Calculations with WC in FLEUR supplied the maximum atomic spin moment and density of states near the Fermi level shown for the 9 films that contain iron in this table. Atomic positions and cells were taken from a prior relaxation with PBE.

| crystal | crystal structure | film | max. spin moment of an atom (μB) | DOS within 0.2 eV of the Fermi level (states/eV per atom) |
|---|---|---|---|---|
| Fe3Sn2Sb4(010) | – | 10 Å, Sn at the surface | 1.898 | 0.93 |
| FeSb2(010) | – | 10 Å, Sb at the surface | 1.989 | 0.80 |
| Fe3Co(010) | Cmmm | 8.1 Å | 2.762 | 0.92 |
| Fe2Co5(001) | – | 12 Å, Fe at the surface | 2.780 | 1.24 |
| Fe3Pd(111) | Cu3Au type | 6.5 Å | 2.905 | 1.34 |
| Fe2Co(100) | Fmmm | 7.1 Å | 2.928 | 0.98 |
| FeNi3(111) | Cu3Au type | 8.2 Å | 2.948 | 0.86 |
| Al2FeNi3(110) | – | 12 Å, Fe at the surface | 3.029 | 0.67 |
| Fe2NiPt3(001) | P2/m | 13.2 Å | 3.142 | 1.04 |

- Of the crystals in the table, Fe2NiPt3(001) has the largest maximum atomic spin moment, at 3.142 μB, and Fe3Sn2Sb4(010) has the smallest, at 1.898 μB.
- Across these crystals, knowing the maximum atomic spin moment says little about the density of states near the Fermi level.
- The 3 crystals that contain nickel have a mean maximum atomic spin moment of 3.040 μB, while the remaining ones average 2.544 μB.
- The crystals Fe3Pd(111) and FeNi3(111) have nearly the same maximum atomic spin moment, 2.905 μB and 2.948 μB, but their density of states near the Fermi level differs clearly, at 1.34 states/eV per atom and 0.86 states/eV per atom.